### Table of gap between filled and empty levels and maximum atomic spin moment for point defects in crystals that contain silicon

The table below lists the gap between filled and empty levels and maximum atomic spin moment I have calculated so far for 8 point defects in crystals that contain silicon, using r2SCAN+D3(BJ)-ATM in the unnamed code. The crystal structures used here had already been relaxed with PBEsol before I ran these calculations.

```
crystal       crystal structure                                      defect  gap between filled and empty levels (eV)  max. spin moment of an atom (μB)
Mg3ZnSi4N8                   P1            N interstitial, cell of 33 atoms                                       1.1                              0.20
ZrHfSi2O8                    Cm                  Nb-doped, cell of 36 atoms                                       1.0                              0.36
SiO2                       Ima2                Si vacancy, cell of 35 atoms                                       0.7                              0.77
Si3Ge3N8                    P-6                Ge vacancy, cell of 41 atoms                                       0.6                              0.67
ScInSi2O7                    C2                  Sb-doped, cell of 33 atoms                                       0.5                              0.23
TiSi2O6                      C2                  Ga-doped, cell of 36 atoms                                       0.0                              0.14
Li4Cd2SiGeO8                 Pm  Li vacancy (site 1 of 2), cell of 31 atoms                                       0.0                              0.19
Zn4SiSnO8                   I-4                  Li-doped, cell of 28 atoms                                       0.0                              0.10
```

I find the largest maximum atomic spin moment for the Si vacancy in SiO2, at 0.77 μB, and the smallest maximum atomic spin moment for Li-doped Zn4SiSnO8, at 0.10 μB. Broadly, a crystal with a larger gap between filled and empty levels also has a larger maximum atomic spin moment in these results. The trend does not hold for the N interstitial in Mg3ZnSi4N8 and the Ge vacancy in Si3Ge3N8. Although the gap between filled and empty levels of the N interstitial in Mg3ZnSi4N8 is larger (1.1 eV compared with 0.6 eV), its maximum atomic spin moment of 0.20 μB is smaller than the 0.67 μB of the Ge vacancy in Si3Ge3N8.